For this screening we calculated the formation energy and transverse speed of sound of 10 crystals of four elements using PBEsol as implemented in the unnamed code, and the results are collected in the table. Not every crystal here is known to be makeable. Calculations of this kind can't settle that, and some exist only on paper.

| crystal | formation energy (eV/atom) | transverse speed of sound (km/s) |
|---|---|---|
| Tl2CuAgTe4 (I-4) | −0.0673 | 1.426 |
| MgZrTiO5 (Cmc2_1) | −3.1651 | 3.977 |
| ZnGaAgSe3 (Cm) | −0.4797 | 1.968 |
| HfTa2NbN4 (Pmm2) | −1.3665 | 4.037 |
| HfZn3Al2Ga (C2/m) | −0.1580 | 2.807 |
| Y3Sc2AlN6 (C2/m) | −1.6771 | 4.885 |
| MgBeGe2As4 (I-4) | −0.1572 | 2.771 |
| MgCdSi2As4 (I-4) | −0.1966 | 2.609 |
| Al4CoNi2Ir (Pmmm) | −0.7077 | 3.293 |
| ZnAlSeN (R3m) | −0.6027 | 3.153 |

The highest formation energy belongs to Tl2CuAgTe4 and the lowest formation energy to MgZrTiO5, with −0.0673 eV/atom and −3.1651 eV/atom respectively. Crystals with a higher formation energy mostly have a lower transverse speed of sound, though the trend is not strict. An exception to this trend shows up with HfZn3Al2Ga and ZnGaAgSe3. Although HfZn3Al2Ga has the higher formation energy of the two (−0.1580 eV/atom against −0.4797 eV/atom), its transverse speed of sound is higher, at 2.807 km/s against 1.968 km/s.